### Computed maximum atomic spin moments of crystals of space group C2/m that contain oxygen

For 9 crystals of space group C2/m that contain oxygen, the maximum atomic spin moments were computed with LDA in SIESTA. The table shows them. Before these calculations, the structures were relaxed with PBEsol, a different method. The mean atomic masses are taken from the formulas and were not calculated.

| crystal | max. spin moment of an atom (μB) | mean atomic mass (u) |
|---|---|---|
| Cu2As2O7 | 0.0 | 35.36 |
| CrCo2CuO4 | 3.4 | 37.18 |
| Li2V2MnFeO8 | 4.2 | 25.32 |
| CrCo2Pd3O6 | 2.4 | 48.76 |
| CrPtO2 | 2.4 | 69.77 |
| FeAuO2 | 3.1 | 71.20 |
| BaMoP2O8 | 1.6 | 35.27 |
| Sr2RuSnO6 | 1.3 | 49.10 |
| Li3Co2NiO6 | 0.8 | 24.45 |

Of the crystals in the table, Li2V2MnFeO8 has the largest maximum atomic spin moment, 4.2 μB, and Cu2As2O7 the smallest maximum atomic spin moment, 0.0 μB. Sorting by mean atomic mass does not sort the maximum atomic spin moment in any recognizable way.